Calculated minimum direct gaps of crystals of two elements

In this round I calculated minimum direct gaps for 10 crystals of two elements using PySCF with WC, and I list the values here. The starting point was a set of structures relaxed earlier with PBEsol. The mean atomic mass in the table is not a calculated result. It follows directly from the formula of each crystal.

```
crystal             minimum direct gap (eV)  mean atomic mass (u)
BAs (zinc blende)                     3.316                  42.9
AlN (wurtzite)                        4.130                  20.5
GaP (zinc blende)                     1.721                  50.3
ZnS (wurtzite)                        2.087                  48.7
BP (zinc blende)                      3.421                  20.9
SnC (P6_3mc)                          1.774                  65.4
AlN (zinc blende)                     4.159                  20.5
GeO2 (P2_13)                          3.312                  34.9
AlP (zinc blende)                     3.172                  29.0
AlAs (zinc blende)                    1.929                  51.0
```

I see a general tendency for a larger minimum direct gap to go with a lower mean atomic mass. The trend fails for BAs and AlP. BAs leads in minimum direct gap, 3.316 eV to 3.172 eV, and yet its mean atomic mass of 42.9 u is higher than the 29.0 u of AlP.